The elastic constant C11, Young's modulus and mean nearest-neighbour distance given here for 13 crystals of space group P4/mmm are results of PBE+D3 calculations carried out with CP2K.

<table>
<tr><th>crystal</th><th>C11 (GPa)</th><th>Young's modulus (GPa)</th><th>mean nearest-neighbour distance (Å)</th></tr>
<tr><td>GaAlN2</td><td>538</td><td>440</td><td>2.08</td></tr>
<tr><td>NaLaPI</td><td>100</td><td>69</td><td>3.00</td></tr>
<tr><td>GaAlAs2</td><td>114</td><td>61</td><td>2.65</td></tr>
<tr><td>LiAgBrCl</td><td>57</td><td>36</td><td>2.76</td></tr>
<tr><td>K4HF3</td><td>43</td><td>36</td><td>2.69</td></tr>
<tr><td>CaLi4Se2I2</td><td>40</td><td>31</td><td>2.64</td></tr>
<tr><td>SrLi4Se2I2</td><td>43</td><td>30</td><td>2.68</td></tr>
<tr><td>Li4PbSe2I2</td><td>42</td><td>30</td><td>2.68</td></tr>
<tr><td>BaLi4Se2I2</td><td>44</td><td>26</td><td>2.75</td></tr>
<tr><td>Rb2IBr</td><td>30</td><td>18</td><td>3.74</td></tr>
<tr><td>Cs2IBr</td><td>25</td><td>17</td><td>3.91</td></tr>
<tr><td>K2IBr</td><td>37</td><td>17</td><td>3.61</td></tr>
<tr><td>K4HI3</td><td>18</td><td>15</td><td>3.16</td></tr>
</table>

Where the Young's modulus is higher, the mean nearest-neighbour distance is usually smaller. An exception is NaLaPI: its Young's modulus is higher than that of SrLi4Se2I2 (69 GPa against 30 GPa), yet its mean nearest-neighbour distance is larger (3.00 Å against 2.68 Å). The tendency is likewise not followed by LiAgBrCl when compared with Li4PbSe2I2. With 36 GPa against 30 GPa, the Young's modulus of LiAgBrCl is higher, while its mean nearest-neighbour distance of 2.76 Å is larger than the mean nearest-neighbour distance of 2.68 Å found for Li4PbSe2I2. Among the crystals listed, the mean nearest-neighbour distance is largest for Cs2IBr at 3.91 Å and smallest for GaAlN2 at 2.08 Å.